With r2SCAN+D4 in VASP, we calculate the mean nearest-neighbour distance, minimum direct gap and density of 17 crystals that contain indium and list them below. The formula gives the mean atomic mass directly, independent of the calculations.

```
crystal	structure	mean atomic mass (u)	mean nearest-neighbour distance (Å)	minimum direct gap (eV)	density (g/cm³)
In2Se2S	P3m1	83.93	2.6549	0.95	5.58
InAlN2	Pmn2_1	42.45	1.9404	1.52	5.58
In2TeSe	P6_3mc	109.05	2.7447	0.60	5.46
Ga2InAs3	P6_3mc	79.84	2.4764	0.35	5.44
LiInSe2	R-3m	69.93	2.7662	1.51	5.44
InSe	P-6m2	96.90	2.6467	0.84	5.40
InSe	P6_3/mmc	96.90	2.6463	0.88	5.38
InB3N4	P-43m	25.41	1.7074	3.88	5.26
In2AsP	P-4m2	83.88	2.5780	0.59	5.20
In4TeSeS2	P3m1	91.25	2.6390	0.66	5.11
InAlSb2	P-4m2	96.33	2.7163	1.01	5.02
AlInAs2	P-4m2	72.91	2.5051	1.26	4.80
InP	zinc blende	72.90	2.5482	1.10	4.75
GaIn3S4	P3m1	67.80	2.4773	1.29	4.46
ZnIn2S4	R3m	60.47	2.4374	0.61	4.40
Al4GaInAs6	C222	61.83	2.4643	1.77	4.38
Al5InAs5P	Cm	54.61	2.4418	1.86	3.94
```

Of all entries, InB3N4 shows the largest minimum direct gap (3.88 eV), while Ga2InAs3 shows the smallest minimum direct gap (0.35 eV). On the whole, the crystals with the larger minimum direct gap have the lower mean atomic mass. The tendency fails for InSe (P6_3/mmc) against Ga2InAs3: the minimum direct gap of InSe (P6_3/mmc) is larger (0.88 eV versus 0.35 eV), and still its mean atomic mass is higher (96.90 u versus 79.84 u). For In2TeSe and ZnIn2S4, the minimum direct gap is almost equal at 0.60 eV and 0.61 eV, whereas the mean atomic mass comes to 109.05 u and 60.47 u.